### Calculated mean nearest-neighbour distance and net spin moment per atom of sheets that contain bromine

Calculations with PBEsol in VASP supply the mean nearest-neighbour distance and net spin moment per atom of the 7 sheets that contain bromine gathered in the following table.

| crystal | mean nearest-neighbour distance (Å) | net moment per atom (μB) |
|---|---|---|
| CdNi2Br6 | 2.532 | 0.44 |
| MgMnBr4 | 2.659 | 0.83 |
| Na2ReI3Br3 | 2.675 | 0.33 |
| TiPbPBr | 2.535 | 0.11 |
| MnCdBrCl3 | 2.566 | 0.83 |
| MnBrO | 2.132 | 1.33 |
| TiBr3 | 2.526 | 0.25 |

Within this set, knowing the mean nearest-neighbour distance gives no clear indication of the net spin moment per atom. Splitting the table, the 3 crystals that contain manganese average 1.00 μB in net spin moment per atom, and the rest 0.28 μB.